## Calculated bulk modulus, shear modulus and maximum zone-centre phonon frequency without LO shift for crystals of space group P3m1 that contain palladium

The table below lists the bulk modulus, shear modulus and maximum zone-centre phonon frequency without LO shift of 6 crystals of space group P3m1 that contain palladium, all calculated with SevenNet-l3i5 in SevenNet 0.13.0.

```
crystal    bulk modulus (GPa)  shear modulus (GPa)  max. phonon at Γ, no LO shift (cm⁻¹)
Fe3Co10Pd                 149                  101                                 416.4
Co3Ni2Pd5                 189                   61                                 334.1
InAu2Pd                    95                   17                                 185.6
GaAuPdSn                   84                    8                                 164.3
InAuPdSn                   81                   15                                 156.8
AuPdSnSb                   86                   15                                 149.7
```

Of all entries, AuPdSnSb has the lowest maximum zone-centre phonon frequency without LO shift and Fe3Co10Pd the highest, at 149.7 cm⁻¹ and 416.4 cm⁻¹ respectively. As a rule of thumb for this set, the higher the maximum zone-centre phonon frequency without LO shift, the higher the shear modulus, with some exceptions.

An example that goes the other way: the maximum zone-centre phonon frequency without LO shift of GaAuPdSn (164.3 cm⁻¹) is higher than that of AuPdSnSb (149.7 cm⁻¹), and still GaAuPdSn has a lower shear modulus, 8 GPa compared with 15 GPa. Grouping the rows helps here: the crystals that contain tin, 3 in all, have a mean maximum zone-centre phonon frequency without LO shift of 156.9 cm⁻¹, and the others have a mean of 312.0 cm⁻¹.